# Refractive index and mean nearest-neighbour distance of crystals of space group P2_1/c

The refractive index and mean nearest-neighbour distance shown for these 17 crystals of space group P2_1/c are calculated values, obtained with PBEsol in VASP 6.6.1.

| crystal | long-wavelength refractive index | mean nearest-neighbour distance (Å) |
|---|---|---|
| RbInBr4 | 1.95 | 2.7548 |
| RbAuBr4 | 2.12 | 2.6184 |
| RbAlBr4 | 1.90 | 2.6023 |
| BaLa2ZrO6 | 2.15 | 2.2064 |
| ZrHfO4 | 2.22 | 2.0785 |
| HfO2 | 2.21 | 2.0654 |
| HfSnO4 | 2.14 | 2.0649 |
| ZrTiO4 | 2.54 | 1.9697 |
| HfGeO4 | 2.18 | 1.9209 |
| TiO2 | 2.78 | 1.9136 |
| TiGeO4 | 2.49 | 1.9006 |
| ZnGeN2 | 2.42 | 1.8901 |
| ZrSiO4 | 2.18 | 1.8249 |
| SnSiO4 | 2.02 | 1.8219 |
| TiSiO4 | 2.44 | 1.8015 |
| LiBeN | 2.13 | 1.7682 |
| CaMgO4 | 1.82 | 1.7175 |

Set against each other, the refractive indices and mean nearest-neighbour distances of these crystals scatter without a clear pattern. With refractive indices of 2.12 and 2.14, RbAuBr4 and HfSnO4 are almost level in refractive index, but not in mean nearest-neighbour distance, where they reach 2.6184 Å and 2.0649 Å.

The 4 crystals that contain titanium have a mean refractive index of 2.56, against 2.11 for the rest. No other crystal in the table reaches the refractive index of TiO2, 2.78, and none falls below that of CaMgO4, 1.82.